For 8 crystals of two elements, the minimum optical phonon frequency, volume per atom and maximum zone-centre phonon frequency without LO shift have been calculated with PBE, using CP2K 2026.2. The results are collected in the table below. Unlike the other columns, the mean atomic mass was not calculated but derived from the formula.

| crystal | structure | min. optical phonon at Γ (cm⁻¹) | volume per atom (Å³) | max. phonon at Γ, no LO shift (cm⁻¹) | mean atomic mass (u) |
|---|---|---|---|---|---|
| LaSc2 | cubic Laves | -118.0 | 30.84 | 146.6 | 76 |
| Ge2Sn3 | P4/mbm | 28.2 | 25.54 | 123.2 | 100 |
| CoSb2 | Pa-3 | 33.3 | 21.03 | 199.4 | 101 |
| Ge3Sn | P-3m1 | 37.4 | 27.12 | 259.6 | 84 |
| AuPd2 | Immm | 97.3 | 16.24 | 168.8 | 137 |
| NbGa3 | I4/mmm | 115.9 | 16.28 | 239.8 | 76 |
| Si3Ge | Fmm2 | 124.6 | 22.42 | 491.2 | 39 |
| TiSi2 | Immm | 200.8 | 14.13 | 303.4 | 35 |

Crystals with a higher minimum optical phonon frequency tend to have a smaller volume per atom, although the relation is not strict. The comparison of Si3Ge with AuPd2 runs against this tendency. Although the minimum optical phonon frequency of Si3Ge is higher, at 124.6 cm⁻¹ compared with 97.3 cm⁻¹, its volume per atom of 22.42 Å³ is larger than the 16.24 Å³ of AuPd2. Where a phonon frequency in the table is listed as negative, the frequency is in fact imaginary. This means that the crystal is not stable in the structure considered.